### Crystals of space group I4/mmm: densities of states near the Fermi level

The table lists the densities of states near the Fermi level of 9 crystals of space group I4/mmm, calculated with PW91 in FLEUR MaX-R8.1. Before the calculations, the structures were relaxed using PBEsol. The mean atomic mass is fixed by the formula and does not depend on the calculations.

```
crystal   mean atomic mass (u)  DOS within 0.2 eV of the Fermi level (states/eV per atom)
VAl3                      33.0                                                      0.196
NbAl3                     43.5                                                      0.131
In2CuO4                   51.0                                                      0.105
TaAl3                     65.5                                                      0.152
HfMo2CN2                  68.4                                                      0.579
SrCu2Ge2                  72.0                                                      0.313
BaNi2As2                  80.9                                                      0.761
SrPd2Ge2                  89.1                                                      0.555
BaRu2As2                  97.9                                                      0.342
```

The highest density of states near the Fermi level belongs to BaNi2As2 and the lowest density of states near the Fermi level to In2CuO4. On the whole, the density of states near the Fermi level rises with the mean atomic mass. Compare In2CuO4 with VAl3: the mean atomic mass is 51.0 u against 33.0 u, so higher for In2CuO4, while the density of states near the Fermi level of In2CuO4 is lower, 0.105 states/eV per atom against 0.196 states/eV per atom. Another exception is BaRu2As2. Although it has a higher mean atomic mass than HfMo2CN2 (97.9 u compared with 68.4 u), its density of states near the Fermi level of 0.342 states/eV per atom is lower than the 0.579 states/eV per atom found for HfMo2CN2. With one element replaced by the next one down its group each time, the density of states near the Fermi level changes direction along the way: VAl3 0.196 states/eV per atom, NbAl3 0.131 states/eV per atom, TaAl3 0.152 states/eV per atom. Splitting the table, the 3 crystals that contain aluminium give a mean density of states near the Fermi level of 0.160 states/eV per atom, and the rest give 0.443 states/eV per atom.